This table lists the elastic constant C44 and minimum direct gap of 13 crystals that contain chlorine. The values were calculated with PBE in VASP.

\begin{tabular}{lrrr}
\hline
crystal & structure & C44 (GPa) & minimum direct gap (eV) \\
\hline
AgCl & rock salt & 6 & 2.91 \\
Cs2LaAgCl6 & Fm-3m & 6 & 3.65 \\
Tl3Br2Cl & P-6m2 & 8 & 2.13 \\
In3BrCl2 & P-6m2 & 7 & 1.29 \\
CsRbHfCl6 & F-43m & 5 & 4.22 \\
NaCl & rock salt & 12 & 5.00 \\
CsBa2AsCl2 & P-6m2 & 7 & 1.06 \\
Na3ICl2 & P-3m1 & 13 & 2.96 \\
AlCl3 & R-3c & 38 & 3.20 \\
Ca2ClF3 & R3m & 17 & 5.93 \\
Ca6BiPCl6 & P4/mmm & 17 & 1.70 \\
Mg2PCl & P3m1 & 7 & 1.78 \\
Mg2PCl & R3m & 9 & 0.27 \\
\hline
\end{tabular}

The table spans values of the elastic constant C44 from 5 GPa to 38 GPa. The top value is found for AlCl3. The bottom value is found for CsRbHfCl6. In this table, the elastic constant C44 and the minimum direct gap are not clearly related.